Calculated maximum atomic spin moment and substitution energy for a set of point defects in crystals that contain lead

Using PBEsol within GPAW, we calculated the maximum atomic spin moment and substitution energy of 12 point defects in crystals that contain lead. The results are collected in the table.

| crystal | crystal structure | defect | max. spin moment of an atom (μB) | substitution energy (eV) |
|---|---|---|---|---|
| GePbB2O6 | R-3 | Zn-doped, cell of 40 atoms | 0.095 | 5.103 |
| VPbO3 | P4mm | N-doped, cell of 30 atoms | 0.824 | 2.522 |
| PbBrF | P4/nmm | S-doped, cell of 24 atoms | 0.384 | 2.507 |
| PbF2 | fluorite | Sb-doped, cell of 24 atoms | 0.306 | 2.505 |
| Pb2CBr2O3 | P4/mbm | Se-doped, cell of 32 atoms | 0.261 | 2.396 |
| ZrTiPb2O6 | P4mm | Cu-doped, cell of 30 atoms | 0.522 | 2.276 |
| Sn3PbO4 | – | Cu-doped, sheet, cell of 32 atoms | 0.552 | 1.516 |
| ZrTi2Pb3O9 | Pm | Sb-doped, cell of 30 atoms | 0.229 | 1.226 |
| LaAuPb | P6_3mc | Ce-doped, cell of 24 atoms | 0.777 | 0.696 |
| PbPSe3 | P2_1/c | I-doped, cell of 40 atoms | 0.155 | 0.612 |
| V2Pb3O8 | C2 | Al-doped, cell of 26 atoms | 0.319 | -1.286 |
| TaFePb2O6 | Fm-3m | Ca-doped, cell of 40 atoms | 3.738 | -1.907 |

Of all entries, Ca-doped TaFePb2O6 shows the largest maximum atomic spin moment, 3.738 μB, whereas the maximum atomic spin moment of Zn-doped GePbB2O6, 0.095 μB, is the smallest. For the crystals listed, the maximum atomic spin moment shows no evident dependence on the substitution energy. All defects are neutral, and their energies refer to the exchange of atoms with the pure elements.